### Values of substitution energy, change in volume per atom and density of states near the Fermi level for a set of arsenic-doped crystals

Below are the substitution energy, change in volume per atom and density of states near the Fermi level of 11 arsenic-doped crystals, all calculated with PBEsol in the unnamed code.

<table>
<tr><th>crystal</th><th>crystal structure</th><th>defect</th><th>substitution energy (eV)</th><th>change in volume (%)</th><th>DOS within 0.4 eV of the Fermi level (states/eV per atom)</th></tr>
<tr><td>SiSn</td><td>Ama2</td><td>As-doped, cell of 32 atoms</td><td>-0.43</td><td>0.434</td><td>0.41</td></tr>
<tr><td>Nb3Sb</td><td>Pm-3n</td><td>As-doped, cell of 32 atoms</td><td>-0.18</td><td>-1.034</td><td>0.71</td></tr>
<tr><td>CaAu2Ge2</td><td>I4/mmm</td><td>As-doped, cell of 25 atoms</td><td>0.08</td><td>0.298</td><td>0.30</td></tr>
<tr><td>FeGe2</td><td>I4/mcm</td><td>As-doped, cell of 24 atoms</td><td>0.16</td><td>0.169</td><td>0.60</td></tr>
<tr><td>AuSn</td><td>Cmcm</td><td>As-doped, −1.5% biaxial strain in the (11-20) plane, cell of 32 atoms</td><td>0.70</td><td>-0.692</td><td>0.36</td></tr>
<tr><td>PtSe</td><td>P4_2/mmc</td><td>As-doped, cell of 32 atoms</td><td>0.72</td><td>-0.194</td><td>0.42</td></tr>
<tr><td>AlCo2Si2</td><td>P-3m1</td><td>As-doped, cell of 45 atoms</td><td>1.04</td><td>0.563</td><td>0.31</td></tr>
<tr><td>TaAl3</td><td>I4/mmm</td><td>As-doped, cell of 36 atoms</td><td>1.09</td><td>0.159</td><td>0.27</td></tr>
<tr><td>Cd4SeS3</td><td>R-3m</td><td>As-doped, cell of 32 atoms</td><td>1.93</td><td>0.694</td><td>0.21</td></tr>
<tr><td>CoSi2</td><td>fluorite</td><td>As-doped, cell of 24 atoms</td><td>2.81</td><td>4.453</td><td>0.24</td></tr>
<tr><td>NbN</td><td>WC type</td><td>As-doped, cell of 36 atoms</td><td>4.78</td><td>0.358</td><td>0.14</td></tr>
</table>

Looking at density of states near the Fermi level, As-doped Nb3Sb comes out highest at 0.71 states/eV per atom and As-doped NbN lowest at 0.14 states/eV per atom. Where the density of states near the Fermi level is higher, the substitution energy tends to be lower. Compare As-doped PtSe with As-doped CaAu2Ge2. The density of states near the Fermi level of As-doped PtSe is higher (0.42 states/eV per atom against 0.30 states/eV per atom), and still its substitution energy of 0.72 eV is higher than that of As-doped CaAu2Ge2, which is 0.08 eV.

The defects are neutral, and their energies are for atoms exchanged with the pure elements.